### Crystals that contain tellurium: minimum direct gap, formation energy and basal-plane lattice thermal conductivity at 300 K

All values in the table below are results of calculations with r2SCAN in the unnamed plane-wave code. They give the minimum direct gap, formation energy and basal-plane lattice thermal conductivity at 300 K of 9 crystals that contain tellurium.

| crystal | structure | minimum direct gap (eV) | formation energy (eV/atom) | basal-plane lattice thermal conductivity at 300 K (W/(m K)) |
|---|---|---|---|---|
| CdAg2SnTe4 | I-42m | 0.15 | -0.268 | 1.57 |
| HgCdTe2 | P3m1 | 0.19 | -0.375 | 1.40 |
| Cd3Hg2Te5 | R3m | 0.25 | -0.418 | 1.65 |
| SnPb6Te7 | R-3m | 0.90 | -0.475 | 0.78 |
| Cd2TeSe | I-42d | 1.03 | -0.658 | 4.66 |
| Mg2Cd3Te5 | R3m | 1.60 | -0.763 | 6.00 |
| Zn2TeSe | I-42d | 1.73 | -0.691 | 11.09 |
| MgCdTe2 | I-42d | 2.10 | -0.812 | 5.22 |
| Mg4Te3Se | P-4m2 | 2.80 | -1.148 | 12.60 |

Of all crystals listed, Mg4Te3Se has the highest basal-plane lattice thermal conductivity at 300 K (12.60 W/(m K)) and SnPb6Te7 the lowest (0.78 W/(m K)). Crystals with a higher basal-plane lattice thermal conductivity at 300 K tend to have a larger minimum direct gap as well. The tendency does not hold for CdAg2SnTe4 and SnPb6Te7. With a basal-plane lattice thermal conductivity at 300 K of 1.57 W/(m K), CdAg2SnTe4 exceeds SnPb6Te7 (0.78 W/(m K)), but the minimum direct gap of CdAg2SnTe4, 0.15 eV, is smaller than that of SnPb6Te7, 0.90 eV. A mean basal-plane lattice thermal conductivity at 300 K of 9.45 W/(m K) is found for the 3 crystals that contain selenium, and one of 2.77 W/(m K) for the rest.